**Maximum atomic spin moment and gap between filled and empty levels of point defects in crystals that contain silicon**

What follows is a table of maximum atomic spin moment and gap between filled and empty levels for 9 point defects in crystals that contain silicon, computed with r2SCAN+D3(BJ) in VASP 6.6.1. Structures came from an earlier relaxation with PBE.

```
crystal,crystal structure,defect,max. spin moment of an atom (μB),gap between filled and empty levels (eV)
MgZnSi2N4,Pc,"Si vacancy (site 2 of 2), cell of 31 atoms",0.579,0.365
SiGe4SnN8,P1,"N vacancy (site 2 of 8), cell of 27 atoms",0.181,0.053
Si3N4,P6_3/m,"Si vacancy, cell of 27 atoms",0.724,0.000
Si3Ge3N8,C2,"N vacancy (site 4 of 4), cell of 27 atoms",0.238,0.393
SiGe5N8,Pm,"Ge vacancy (site 4 of 5), cell of 41 atoms",0.666,0.513
Si3GeO8,C2,12.5% N,0.600,1.963
Si5GeN8,Pm,"Si vacancy (site 2 of 5), cell of 27 atoms",0.740,0.000
Ca3SiO5,R3m,"Cu-doped, cell of 27 atoms",0.569,1.030
SiO2,Ima2,"Si vacancy, cell of 35 atoms",0.790,0.947
```

For these crystals, knowing the maximum atomic spin moment tells you little about the gap between filled and empty levels.